Take 12 crystals that contain silicon. Their transverse speeds of sound, as listed below, were obtained from vdW-DF-C09 calculations in SIESTA. One column is different. The mean atomic mass comes from the formula, not from the calculations.

```
crystal,transverse speed of sound (km/s),mean atomic mass (u)
HfPtSi (half-Heusler),2.439,133.89
Cd2Si (antifluorite),1.679,84.30
SiSn (zinc blende),2.813,73.40
Li2SiTe3 (Imm2),1.567,70.79
Si2GeSn (P-4m2),3.229,61.88
Sr3SiO (Pm-3m),3.271,61.39
Ni3Si (Cu3Au type),3.688,51.04
SiGe (zinc blende),3.822,50.36
Sr2SiO4 (I4/mmm),4.063,38.19
CdMoSiO6 (P312),3.206,36.94
LiGaSi (half-Heusler),3.735,34.92
CaSiF6 (Fm-3m),3.340,22.77
```

Now compare the transverse speed of sound with the mean atomic mass. Crystals whose transverse speed of sound is higher mostly have a lower mean atomic mass. This is a tendency, not a strict rule. Ni3Si and CdMoSiO6 break the pattern. The transverse speed of sound of Ni3Si is higher: 3.688 km/s against 3.206 km/s. But its mean atomic mass is higher: 51.04 u against 36.94 u. Sr2SiO4 has the highest transverse speed of sound here, 4.063 km/s. Li2SiTe3 has the lowest, 1.567 km/s.